Using FLEUR MaX-R8.1, the maximum atomic spin moment and degree of spin polarisation near the Fermi level were calculated at the WC level for 9 crystals that contain nitrogen, and the values are summarised in the following table. The structures were not relaxed in this step but had already been optimised with PBE.

```json
[
  {"crystal": "ZrTiN2", "structure": "P-6m2", "max. spin moment of an atom (μB)": 0.335, "degree of spin polarisation (%)": 19},
  {"crystal": "Zr3VCN3", "structure": "Amm2", "max. spin moment of an atom (μB)": 0.581, "degree of spin polarisation (%)": 9},
  {"crystal": "Ni4N", "structure": "Pm-3m", "max. spin moment of an atom (μB)": 0.670, "degree of spin polarisation (%)": 51},
  {"crystal": "Hf3VCN3", "structure": "Amm2", "max. spin moment of an atom (μB)": 0.740, "degree of spin polarisation (%)": 11},
  {"crystal": "Zr2HfVN4", "structure": "P4mm", "max. spin moment of an atom (μB)": 1.381, "degree of spin polarisation (%)": 32},
  {"crystal": "HfTiCr2N4", "structure": "P2/m", "max. spin moment of an atom (μB)": 2.178, "degree of spin polarisation (%)": 69},
  {"crystal": "TiCrN2", "structure": "P4/mmm", "max. spin moment of an atom (μB)": 2.274, "degree of spin polarisation (%)": 9},
  {"crystal": "ZrHfCr2N4", "structure": "Cmmm", "max. spin moment of an atom (μB)": 2.637, "degree of spin polarisation (%)": 20},
  {"crystal": "ZrCrN2", "structure": "P4/mmm", "max. spin moment of an atom (μB)": 2.688, "degree of spin polarisation (%)": 25}
]
```

The data show no consistent trend linking the degree of spin polarisation near the Fermi level to the maximum atomic spin moment. Not all of the crystals listed need be obtainable in practice. Calculations such as these do not address that question, and some of the structures exist only on paper.